### Calculated distance to the site's neighbours and change in volume per atom of point defects in crystals that contain fluorine

The table lists the distance to the site's neighbours and change in volume per atom of 8 point defects in crystals that contain fluorine, as calculated with SevenNet-0+D3(BJ) in SevenNet.

```
crystal    crystal structure                                                              defect  mean distance to neighbours (Å)  change in volume (%)
InF3                    R-3c                                                              25% Sn                           2.0933                 -2.84
SrF2                fluorite                                          Ca-doped, cell of 24 atoms                           2.4363                 -2.13
VF2                 P4_2/mnm  H-doped, +0.5% biaxial strain in the (001) plane, cell of 24 atoms                           2.0338                 -1.21
Rb2NaFeF6              Fm-3m                                          Ba-doped, cell of 40 atoms                           2.9043                  0.37
SnF4                  I4/mmm                       5% O, +0.8% biaxial strain in the (001) plane                           1.9965                  1.15
RbVF3       cubic perovskite                                           W-doped, cell of 40 atoms                           2.1306                  3.19
SbOF                    Pnma                                          Se-doped, cell of 24 atoms                           2.5352                  5.44
KBe2BO3F2                R32                                           S-doped, cell of 36 atoms                           2.0464                  7.17
```

Knowing the distance to the site's neighbours of a crystal in this table gives no clear indication of its change in volume per atom. Of all crystals listed, Ba-doped Rb2NaFeF6 has the largest distance to the site's neighbours (2.9043 Å), while SnF4 with 5% O has the smallest (1.9965 Å).